**Computed Young's moduli for crystals of space group P6_3/mmc**

We calculate Young's moduli for 9 crystals of space group P6_3/mmc with PET-OMat-S, running UPET 0.3.1, and list the results below. The mean atomic mass is not a calculated result. It follows directly from the formula.

| crystal | mean atomic mass (u) | Young's modulus (GPa) |
|---|---|---|
| MoN | 55.0 | 512 |
| MgVN2 | 25.8 | 344 |
| V2AlN | 35.7 | 266 |
| Nb2CrCo3 | 69.1 | 250 |
| Ti2SnB | 56.3 | 188 |
| GaGeN2 | 42.6 | 173 |
| NiPtSi | 94.0 | 135 |
| MgI2 | 92.7 | 19 |
| Na2SnPb | 93.0 | 11 |

The Young's modulus spans from 11 GPa for Na2SnPb to 512 GPa for MoN. We see a general tendency for a higher Young's modulus to go with a lower mean atomic mass. Not every pair follows the pattern. For MoN and V2AlN, the Young's moduli are 512 GPa and 266 GPa, so MoN has the higher Young's modulus, yet the mean atomic masses are 55.0 u and 35.7 u, and the mean atomic mass of MoN is the higher one.